**Electron affinity, ionisation energy and minimum direct gap for a set of films that contain phosphorus**

For 17 films that contain phosphorus, electron affinity, ionisation energy and minimum direct gap were computed with GPAW at the HSE06@PBE level and are collected below. Before the present calculations, each structure was relaxed with PBE.

| crystal | crystal structure | film | electron affinity (eV) | ionisation energy (eV) | minimum direct gap (eV) |
|---|---|---|---|---|---|
| Al5As4P(100) | Imm2 | 6.0 Å | 4.9 | 5.805 | 1.16 |
| Ga3AsP2(010) | Imm2 | 5.9 Å | 4.6 | 5.538 | 1.66 |
| Al3Ga3Sb3As2P(10-10) | P31m | 6.3 Å | 4.4 | 5.361 | 1.39 |
| Ga5Sb3P2(110) | – | 11 Å, P at the surface | 4.4 | 5.031 | 0.65 |
| Al6As5P(010) | Cm | 18.1 Å | 4.1 | 5.776 | 2.22 |
| Al3As2P(010) | Imm2 | 12.0 Å | 4.1 | 5.834 | 2.25 |
| InBSbP(11-20) | P3m1 | 3.9 Å | 4.0 | 5.469 | 1.51 |
| In3AsP2(110) | – | 13 Å, As at the surface | 3.9 | 5.327 | 1.45 |
| Ga2InAsP2(100) | – | 8 Å, As at the surface | 3.6 | 5.524 | 2.02 |
| Al2Ga2BiSbP2(11-20) | – | 8 Å, Bi at the surface | 3.5 | 5.067 | 1.60 |
| AlGa2AsPN(010) | – | 7 Å, As at the surface | 3.4 | 5.919 | 2.50 |
| AlIn2AsP2(100) | Imm2 | 4.2 Å | 3.3 | 5.933 | 2.67 |
| SrCd2P2(0001) | – | 15 Å, Cd at the surface | 3.2 | 4.623 | 1.38 |
| Mg2PCl(11-20) | P3m1 | 7.9 Å | 3.2 | 5.491 | 2.29 |
| AlBPN(11-20) | P3m1 | 7.9 Å | 3.2 | 5.635 | 2.45 |
| Ba3ZnP2S(110) | P4/mmm | 6.6 Å | 2.3 | 3.803 | 1.50 |
| K3P(0001) | P6_3/mmc | 10.1 Å | 1.7 | 2.536 | 0.89 |

Among all entries, AlIn2AsP2(100) has the highest ionisation energy at 5.933 eV, while K3P(0001) has the lowest at 2.536 eV. In general, ionisation energy and minimum direct gap rise together in this set. Compared with Al2Ga2BiSbP2(11-20), Al5As4P(100) has a higher ionisation energy (5.805 eV versus 5.067 eV) and yet a smaller minimum direct gap (1.16 eV versus 1.60 eV). Among the 9 crystals that contain arsenic, the mean ionisation energy is 5.669 eV. For all others it is 4.707 eV.